**Computed formation energy, minimum optical phonon frequency and mean nearest-neighbour distance for crystals that contain indium**

Calculations with PET-OMat-S, run in UPET, supply the formation energy, minimum optical phonon frequency and mean nearest-neighbour distance of the 8 crystals that contain indium in the table.

```
crystal     structure  formation energy (eV/atom)  min. optical phonon at Γ (cm⁻¹)  mean nearest-neighbour distance (Å)
YIn3Si2        P6/mmm                        0.17                              −46                                3.021
Ga3InSb2N6       P31m                        0.11                               76                                2.034
AlIn2As3        P-3m1                       −0.08                              −37                                2.770
AlIn3Sb4        P-43m                       −0.11                               35                                2.779
GaInBN3          Imm2                       −0.14                               73                                1.850
InHgPSe           R3m                       −0.22                               32                                2.569
Al2Ga2InP5      I-4m2                       −0.45                               66                                2.408
BaSrIn4Sb4      P-3m1                       −0.48                               25                                3.006
```

The mean nearest-neighbour distance ranges from 1.850 Å for GaInBN3 to 3.021 Å for YIn3Si2. On the whole, the minimum optical phonon frequency falls as the mean nearest-neighbour distance rises: where the mean nearest-neighbour distance is larger, the minimum optical phonon frequency is mostly lower. Compare Ga3InSb2N6 with GaInBN3: the mean nearest-neighbour distance of Ga3InSb2N6, 2.034 Å, exceeds that of GaInBN3, 1.850 Å, yet the minimum optical phonon frequency of Ga3InSb2N6, 76 cm⁻¹, is higher than the 73 cm⁻¹ of GaInBN3. AlIn2As3 and AlIn3Sb4 have nearly the same mean nearest-neighbour distance, 2.770 Å and 2.779 Å, but their minimum optical phonon frequency differs clearly: −37 cm⁻¹ against 35 cm⁻¹. We report imaginary phonon frequencies with a minus sign. A negative entry thus signals that the structure, as given, is not stable.